# Survey of crystals that contain copper: maximum zone-centre phonon frequency without LO shift, longitudinal speed of sound and Young's modulus

Calculations with HSE06 in the unnamed code give the maximum zone-centre phonon frequency without LO shift, longitudinal speed of sound and Young's modulus of the 11 crystals that contain copper listed below.

| crystal | max. phonon at Γ, no LO shift (cm⁻¹) | longitudinal speed of sound (km/s) | Young's modulus (GPa) |
|---|---|---|---|
| TaCu2 (P6/mmm) | 242.4 | 4.8 | 221.78 |
| Sr2NiCuP2 (P-6m2) | 287.9 | 5.2 | 107.63 |
| CdCuAgSiS4 (I-4) | 510.7 | 4.8 | 65.15 |
| Al2NiCu (Heusler) | 312.1 | 6.4 | 178.81 |
| AlNiCuIr (Pmmm) | 365.9 | 5.4 | 236.85 |
| SrZnCuGe2 (I-4m2) | 227.1 | 4.7 | 119.83 |
| MgCu2SiSe2S2 (Fmm2) | 482.5 | 5.1 | 73.84 |
| NiCuPdSb (Pmmm) | 212.5 | 4.5 | 115.01 |
| Nb2CuSi2 (Immm) | 457.4 | 7.1 | 285.15 |
| SrCuAuGe2 (I-4m2) | 222.1 | 4.0 | 105.78 |
| SrCuAgGe2 (I-4m2) | 214.7 | 4.3 | 99.52 |

CdCuAgSiS4 has the highest maximum zone-centre phonon frequency without LO shift in the table, 510.7 cm⁻¹, and NiCuPdSb has the lowest, at 212.5 cm⁻¹. In general, the maximum zone-centre phonon frequency without LO shift is higher where the longitudinal speed of sound is higher, though not in every case. Compare Al2NiCu with CdCuAgSiS4: a higher longitudinal speed of sound for Al2NiCu (6.4 km/s against 4.8 km/s) comes with a lower maximum zone-centre phonon frequency without LO shift (312.1 cm⁻¹ against 510.7 cm⁻¹). Another exception: AlNiCuIr has a higher longitudinal speed of sound than MgCu2SiSe2S2 (5.4 km/s against 5.1 km/s), yet its maximum zone-centre phonon frequency without LO shift is lower, 365.9 cm⁻¹ compared with 482.5 cm⁻¹. A mean maximum zone-centre phonon frequency without LO shift of 483.5 cm⁻¹ holds for the 3 crystals that contain silicon, against 260.6 cm⁻¹ for the rest. The longitudinal speed of sound hardly separates Sr2NiCuP2 from MgCu2SiSe2S2 (5.2 km/s against 5.1 km/s). Their maximum zone-centre phonon frequencies without LO shift, 287.9 cm⁻¹ and 482.5 cm⁻¹, differ clearly.